# Crystals that contain tantalum: formation energy, density and mean nearest-neighbour distance

For a first look at crystals that contain tantalum, the table shows the formation energy, density and mean nearest-neighbour distance of 11 of them, as calculated with LDA in GPAW.

```
crystal	structure	formation energy (eV/atom)	density (g/cm³)	mean nearest-neighbour distance (Å)
TaAl3	I4/mmm	-0.3319	7.1	2.6864
LiTaO3	P4/mbm	-2.9397	7.1	2.0304
HfTa2C3	Immm	-0.8303	14.4	2.2166
HfTa3CN3	Pm-3m	-1.3740	15.2	2.1939
TiTa5Al2C4	P3m1	-0.6924	11.5	2.2544
Ta2ZnMo	Heusler	0.0573	13.8	2.7315
TiTaMo2	Pmmm	-0.0862	11.3	2.6717
Ta3PbS6	P6_3/mcm	-1.2317	7.6	2.4830
TaAlCoRu	P4mm	-0.5072	11.5	2.5671
Ta3Nb2	C2/m	-0.0048	14.1	2.7904
TiTaCo6	P4/mmm	-0.3465	11.0	2.4785
```

Of all the crystals in the table, Ta3Nb2 has the largest mean nearest-neighbour distance, 2.7904 Å, and LiTaO3 has the smallest, 2.0304 Å. There is a tendency here: a larger mean nearest-neighbour distance usually goes along with a higher formation energy. Ta3PbS6 and TiTa5Al2C4 go against this. With 2.4830 Å, Ta3PbS6 has the larger mean nearest-neighbour distance (for TiTa5Al2C4 it is 2.2544 Å), but the formation energy of Ta3PbS6, −1.2317 eV/atom, is lower than that of TiTa5Al2C4, −0.6924 eV/atom.